For 7 crystals of space group P-3m1 we list here the minimum direct gaps, which were obtained from calculations with PBE0, carried out in VASP 6.6.1. The crystal structures used here had been relaxed beforehand with PBE. Unlike the other columns, the mean atomic mass requires no calculation of this kind, since it is fixed by the formula alone.

```
crystal	mean atomic mass (u)	minimum direct gap (eV)
KTlBr2	101	4.8
K3NaCr2O8	27	5.0
CdSnPb4Te6	152	1.6
HgSnPb4Te6	159	1.6
Y2O3	45	6.6
ZnSnPb4Te6	148	1.4
Ba3Nb2ZnO9	54	5.2
```

Of the crystals listed, Y2O3 has the largest minimum direct gap, 6.6 eV, and ZnSnPb4Te6 the smallest, at 1.4 eV. A tendency can be seen between the two properties, in that a larger minimum direct gap usually comes with a lower mean atomic mass. Compare HgSnPb4Te6 and ZnSnPb4Te6. Although the minimum direct gap of HgSnPb4Te6 is larger (1.6 eV against 1.4 eV), its mean atomic mass (159 u) is higher than the 148 u of ZnSnPb4Te6.